The table below covers 14 crystals of space group I-42m. The volume per atom, band gap and density in it were calculated with r2SCAN, using VASP 6.6.1.

```
crystal     volume per atom (Å³)  band gap (eV)  density (g/cm³)
Li2ZnSnS4                  21.13           2.29              3.2
In2CdS4                    25.93           1.82              4.3
ScTi2CuO6                  10.51           0.90              4.7
Al2GaInSb4                 30.65           0.88              4.9
MgIn2SnAs4                 28.05           0.59              5.0
Ga4Sb3As                   27.22           0.41              5.5
Cu2HgGeS4                  19.90           0.32              5.5
Ga3InSb4                   30.36           0.18              5.5
Cu3BiO4                    11.72           0.00              8.2
RbScRu2O6                  11.70           0.00              6.1
NaScRu2O6                  11.04           0.00              5.5
Au3AsS4                    22.09           0.00              7.5
Cu3SbSe4                   22.65           0.00              5.8
Cu2HgSnS4                  21.35           0.00              5.6
```

There's a tendency here in the other direction. Where the band gap is larger, the density is usually lower.